We calculate the effective electron mass and band gap of 9 crystals that contain tellurium with r2SCAN, using GPAW 26.7.0, and collect the results below.

```
crystal             electron mass (mₑ)  band gap (eV)
Mg2TeS (P4/mmm)                    0.3          1.564
Zn2Cd4Te5Se (Pmm2)                 0.1          1.136
BaMgTe2O7 (Ama2)                   1.0          2.714
WTeO6 (P4mm)                       0.3          1.259
CaTe (rock salt)                   0.4          1.980
ZnCd2Te3 (Pm)                      0.1          1.278
Zr2TeS3 (C2)                       0.9          1.494
Ge2PbTe3 (Immm)                    0.1          0.546
BaTeF6 (Fdd2)                      4.0          5.975
```

In general, where the effective electron mass is larger, the band gap is larger too. The trend fails for WTeO6 against ZnCd2Te3: WTeO6 leads in effective electron mass (0.3 mₑ against 0.1 mₑ), but its band gap is smaller (1.259 eV against 1.278 eV). BaTeF6 tops the table in band gap with 5.975 eV. Ge2PbTe3 sits at the bottom with 0.546 eV.